## A table of surface energy and mean nearest-neighbour distance for films with (001) faces

For this exercise we took 13 films with (001) faces and calculated their surface energy and mean nearest-neighbour distance with MEAM, using LAMMPS 22 Jul 2025. The results are in the table.

```json
[
  {"crystal": "NbC(001)", "crystal structure": "rock salt", "film": "13.4 Å", "surface energy (J/m²)": 2.46, "mean nearest-neighbour distance (Å)": 2.23},
  {"crystal": "FeCo(001)", "crystal structure": "Imma", "film": "15.9 Å", "surface energy (J/m²)": 2.46, "mean nearest-neighbour distance (Å)": 2.43},
  {"crystal": "Ni(001)", "crystal structure": "fcc", "film": "3.5 Å", "surface energy (J/m²)": 1.93, "mean nearest-neighbour distance (Å)": 2.45},
  {"crystal": "Pd(001)", "crystal structure": "fcc", "film": "11.6 Å", "surface energy (J/m²)": 1.73, "mean nearest-neighbour distance (Å)": 2.73},
  {"crystal": "Ni2Pt(001)", "crystal structure": "Immm", "film": "7.7 Å", "surface energy (J/m²)": 1.70, "mean nearest-neighbour distance (Å)": 2.48},
  {"crystal": "Li(001)", "crystal structure": "fcc", "film": "19.4 Å", "surface energy (J/m²)": 0.41, "mean nearest-neighbour distance (Å)": 3.09},
  {"crystal": "CoPd(001)", "crystal structure": "C2/m", "film": "8.7 Å", "surface energy (J/m²)": 2.04, "mean nearest-neighbour distance (Å)": 2.56},
  {"crystal": "Ni4Pd(001)", "crystal structure": "C2/m", "film": "10.6 Å", "surface energy (J/m²)": 2.00, "mean nearest-neighbour distance (Å)": 2.50},
  {"crystal": "Cu4Pt(001)", "crystal structure": "Immm", "film": "6.5 Å", "surface energy (J/m²)": 1.36, "mean nearest-neighbour distance (Å)": 2.50},
  {"crystal": "Mg(001)", "crystal structure": "fcc", "film": "20.3 Å", "surface energy (J/m²)": 0.80, "mean nearest-neighbour distance (Å)": 3.19},
  {"crystal": "MgAl(001)", "crystal structure": "Fd-3m", "film": "4.2 Å", "surface energy (J/m²)": 0.73, "mean nearest-neighbour distance (Å)": 2.86},
  {"crystal": "Fe(001)", "crystal structure": "Fd-3m", "film": "7.7 Å", "surface energy (J/m²)": 2.36, "mean nearest-neighbour distance (Å)": 2.41},
  {"crystal": "Al(001)", "crystal structure": "fcc", "film": "18.1 Å", "surface energy (J/m²)": 0.85, "mean nearest-neighbour distance (Å)": 2.86}
]
```

Next we compared the surface energy with the mean nearest-neighbour distance. Crystals with a higher surface energy mostly had a smaller mean nearest-neighbour distance, though not in every case. The trend breaks for CoPd(001) and Ni2Pt(001). Although the surface energy of CoPd(001) is higher (2.04 J/m², compared with 1.70 J/m² for Ni2Pt(001)), the mean nearest-neighbour distance of CoPd(001) is larger (2.56 Å, compared with 2.48 Å). The largest mean nearest-neighbour distance in the table belonged to Mg(001), with 3.19 Å, and the smallest to NbC(001), with 2.23 Å.